# Hydrogen interstitials: calculated maximum gap near the Fermi level and maximum atomic spin moment

Below are maximum gap near the Fermi level and maximum atomic spin moment of 13 hydrogen interstitials. They come from HSE06@PBE calculations run in GPAW 26.7.0. These calculations start from structures already relaxed with r2SCAN.

```
crystal	crystal structure	defect	max. gap near the Fermi level (eV)	max. spin moment of an atom (μB)
KBr	CsCl type	H interstitial, cell of 33 atoms	2.71	0.20
CaF2	fluorite	H interstitial, cell of 25 atoms	5.05	0.26
Al2O3	R-3c	H interstitial, cell of 41 atoms	3.64	0.24
LuYTa2O8	C2	H interstitial, cell of 25 atoms	4.51	0.42
AlN	wurtzite	H interstitial, cell of 49 atoms	2.47	0.19
MgS	wurtzite	H interstitial, cell of 37 atoms	2.47	0.20
KH	rock salt	H interstitial, cell of 33 atoms	2.95	0.03
AlF3	ReO3 type	H interstitial, cell of 33 atoms	6.12	0.27
ZnBeSe2	R3m	H interstitial, cell of 29 atoms	1.70	0.15
CaH2	Pnma	H interstitial, cell of 25 atoms	2.20	0.05
Mg2SeS	R3m	H interstitial, cell of 33 atoms	1.64	0.19
AlBN2	Pmc2_1	H interstitial, cell of 65 atoms	3.12	0.11
SrF2	fluorite	H interstitial, cell of 25 atoms	5.18	0.26
```

Sorting by the maximum gap near the Fermi level roughly sorts the crystals by the maximum atomic spin moment as well, in the same direction. One exception involves the H interstitial in KH and the H interstitial in Mg2SeS. Of the two, the H interstitial in KH has the larger maximum gap near the Fermi level, 2.95 eV to 1.64 eV. Its maximum atomic spin moment, at 0.03 μB, is smaller than the 0.19 μB of the H interstitial in Mg2SeS. The H interstitial in LuYTa2O8 has the largest maximum atomic spin moment in the table, at 0.42 μB. The H interstitial in KH has the smallest, at 0.03 μB.